Here is what I got for 10 crystals of three elements. The table lists their minimum direct gap and effective hole mass, all calculated with PBE in GPAW 26.7.0. All geometries had been relaxed with LDA before I ran these calculations.

| crystal | structure | minimum direct gap (eV) | hole mass (mₑ) |
|---|---|---|---|
| Zn4SeS3 | P3m1 | 1.8 | 0.388 |
| MgHgS2 | R3m | 0.9 | 0.312 |
| Mg3ZnSe4 | P3m1 | 2.0 | 0.430 |
| CsPb2I5 | I4/mcm | 2.0 | 0.976 |
| Mg3ZnO4 | P3m1 | 2.2 | 1.006 |
| AlInS3 | P6_3/mmc | 1.3 | 0.803 |
| MgGeO3 | R-3 | 4.4 | 2.034 |
| GaAlSb2 | Cm | 0.4 | 0.140 |
| Tl2TeCl6 | Fm-3m | 2.4 | 6.405 |
| RbLaO2 | R-3m | 3.4 | 1.164 |

I get the largest effective hole mass for Tl2TeCl6, 6.405 mₑ, and the smallest effective hole mass for GaAlSb2, 0.140 mₑ. In general, the minimum direct gap and the effective hole mass go up together here. Where the minimum direct gap is larger, the effective hole mass tends to be larger too. It doesn't hold for every pair. For Zn4SeS3 I get a minimum direct gap of 1.8 eV and an effective hole mass of 0.388 mₑ, for AlInS3 a minimum direct gap of 1.3 eV and an effective hole mass of 0.803 mₑ, so Zn4SeS3 has the larger minimum direct gap but its effective hole mass is smaller.